Calculated values of mean nearest-neighbour distance, work function and density of states near the Fermi level across films that contain rhodium

We compute the mean nearest-neighbour distance, work function and density of states near the Fermi level of 13 films that contain rhodium with PBE, using the unnamed code, and collect the results in the table below.

```
crystal	crystal structure	film	mean nearest-neighbour distance (Å)	work function (eV)	DOS within 0.2 eV of the Fermi level (states/eV per atom)
Co4Ni2Rh(11-20)	R3m	6.4 Å	2.398	4.46	1.3
Co4NiRh2(100)	Imm2	6.5 Å	2.435	4.48	1.3
Al5Cu3Rh2(010)	Cm	6.1 Å	2.483	4.54	0.5
NiPdRh(0001)	–	14 Å, Ni at the surface	2.611	4.62	1.9
CuPdRh(0001)	–	14 Å, Cu at the surface	2.649	4.62	1.5
AlRh(110)	CsCl type	8.5 Å	2.554	4.81	0.4
Al2CoRh(110)	P4/mmm	10.4 Å	2.477	4.85	0.5
Co2Pt3Rh(101)	P4/mmm	7.9 Å	2.558	4.92	1.5
Pd2Rh(0001)	–	14 Å, Pd at the surface	2.730	5.08	2.1
Rh5Ir(100)	C2/m	19.9 Å	2.687	5.11	1.4
Pd5Rh(10-10)	–	14 Å, Rh at the surface	2.702	5.12	2.2
PtRh(101)	P4/mmm	15.8 Å	2.736	5.42	1.9
PdPtRh(0001)	–	14 Å, Pt at the surface	2.737	5.57	2.0
```

With 2.2 states/eV per atom, Pd5Rh(10-10) reaches the highest density of states near the Fermi level of the set. AlRh(110) marks the other end with 0.4 states/eV per atom. A higher density of states near the Fermi level mostly goes with a larger mean nearest-neighbour distance in this set. The trend does not hold for Co4Ni2Rh(11-20) and AlRh(110). Although the density of states near the Fermi level of Co4Ni2Rh(11-20) is higher (1.3 states/eV per atom against 0.4 states/eV per atom), its mean nearest-neighbour distance is smaller (2.398 Å against 2.554 Å). For the 3 entries that contain aluminium, the average density of states near the Fermi level comes to 0.5 states/eV per atom, while the remaining entries average 1.7 states/eV per atom.